This log entry collects the density, mean nearest-neighbour distance and formation energy of 10 crystals of space group P4/m, calculated at the PBEsol level in VASP. Unlike the other columns, the mean atomic mass was not obtained from the calculations. It follows from the formula.

| crystal | mean atomic mass (u) | density (g/cm³) | mean nearest-neighbour distance (Å) | formation energy (eV/atom) |
|---|---|---|---|---|
| Cs2ZnSnI6 | 121.1 | 4.9 | 3.08 | -1.0869 |
| Ga3W2 | 115.4 | 12.7 | 2.56 | 0.2156 |
| Ta2Ga3 | 114.2 | 12.0 | 2.63 | -0.1861 |
| Cs2GeSnBr6 | 93.7 | 4.4 | 2.98 | -1.2986 |
| Ni8WMo | 74.9 | 11.1 | 2.50 | -0.1184 |
| Al5PtRh4 | 74.2 | 9.2 | 2.59 | -1.0582 |
| HfNb5B4 | 68.6 | 9.0 | 2.21 | -0.6600 |
| Ti2Ga3 | 61.0 | 6.7 | 2.63 | -0.5177 |
| Sr4Zr3HfO12 | 49.7 | 6.0 | 2.18 | -3.4305 |
| Li2TiWO6 | 34.2 | 5.4 | 1.99 | -2.4583 |

Looking down the formation energy column, the values run from -3.4305 eV/atom for Sr4Zr3HfO12 to 0.2156 eV/atom for Ga3W2. Crystals with a higher density tend to have a higher formation energy as well, though not in every case. Compared with Ti2Ga3, Al5PtRh4 has a higher density, 9.2 g/cm³ against 6.7 g/cm³, and nevertheless a lower formation energy, -1.0582 eV/atom against -0.5177 eV/atom. A further pair goes against the trend as well. Compared with Cs2ZnSnI6, Sr4Zr3HfO12 has the higher density, 6.0 g/cm³ against 4.9 g/cm³, but its formation energy, at -3.4305 eV/atom, is lower than the -1.0869 eV/atom of Cs2ZnSnI6. Mean formation energy: -0.1627 eV/atom for the 3 crystals that contain gallium, -1.4444 eV/atom for all others.